We calculated the band gap, electron affinity and ionisation energy of 6 films that contain oxygen with r2SCAN+D3(BJ)-ATM. The runs were done in the unnamed plane-wave code. The table below collects the results. The crystal structures were relaxed beforehand with PBEsol.

| crystal | crystal structure | film | band gap (eV) | electron affinity (eV) | ionisation energy (eV) |
|---|---|---|---|---|---|
| Gd2SeO2(0001) | – | 12 Å, Se at the surface | 1.243 | 5.40 | 6.64 |
| AlAsN2O(010) | Cc | 5.8 Å | 2.222 | 4.17 | 6.39 |
| BaScIO2(100) | Cmcm | 12.1 Å | 2.111 | 4.17 | 6.28 |
| Gd2O3(0001) | – | 12 Å, O at the surface | 4.178 | 1.93 | 6.10 |
| TiVO4(100) | P-42_1m | 9.1 Å | 0.320 | 5.45 | 5.77 |
| SnSiO4(001) | P-42_1m | 11.9 Å | 0.538 | 4.87 | 5.41 |

A larger band gap usually goes with a smaller electron affinity in this set. Gd2SeO2(0001) and SnSiO4(001) run against this trend. Gd2SeO2(0001) has the larger band gap (1.243 eV against 0.538 eV). Yet its electron affinity is larger (5.40 eV against 4.87 eV). Gd2O3(0001) has the largest band gap in the table, at 4.178 eV. TiVO4(100) has the smallest, at 0.320 eV.